### Table of lattice parameter a and band gap for crystals of space group P-3m1 that contain oxygen

The table below covers 12 crystals of space group P-3m1 that contain oxygen. Its columns give the lattice parameter a and band gap. None of these values was measured. They come from vdW-DF-C09 calculations in SIESTA.

\begin{tabular}{lrr}
\hline
crystal & a (Å) & band gap (eV) \\
\hline
La2O3 & 3.9210 & 3.80 \\
Lu2O3 & 3.5685 & 3.82 \\
CdH2O2 & 3.5194 & 1.52 \\
Lu2GaInO6 & 3.5158 & 0.99 \\
In2O3 & 3.4489 & 0.52 \\
Sc2GaInO6 & 3.3804 & 2.00 \\
Sc2Ge2O5 & 3.2427 & 0.92 \\
Al2GaInO6 & 3.1854 & 2.47 \\
GaInCu2O4 & 3.1464 & 0.39 \\
NiH2O2 & 3.1234 & 0.84 \\
ScGaCu2O4 & 3.0873 & 1.02 \\
FeNi2O3 & 2.9439 & 0.00 \\
\hline
\end{tabular}

The largest lattice parameter a belongs to La2O3 (3.9210 Å). The smallest lattice parameter a belongs to FeNi2O3 (2.9439 Å). Crystals with a larger lattice parameter a tend to have a larger band gap as well. The tendency does not always hold. For Lu2GaInO6 the lattice parameter a is 3.5158 Å, for Al2GaInO6 it is 3.1854 Å. The band gap of Lu2GaInO6 is 0.99 eV, which is smaller than the 2.47 eV of Al2GaInO6. A similar lattice parameter a does not mean a similar band gap. Al2GaInO6 and GaInCu2O4 show this: 3.1854 Å and 3.1464 Å for the lattice parameter a, but 2.47 eV and 0.39 eV for the band gap.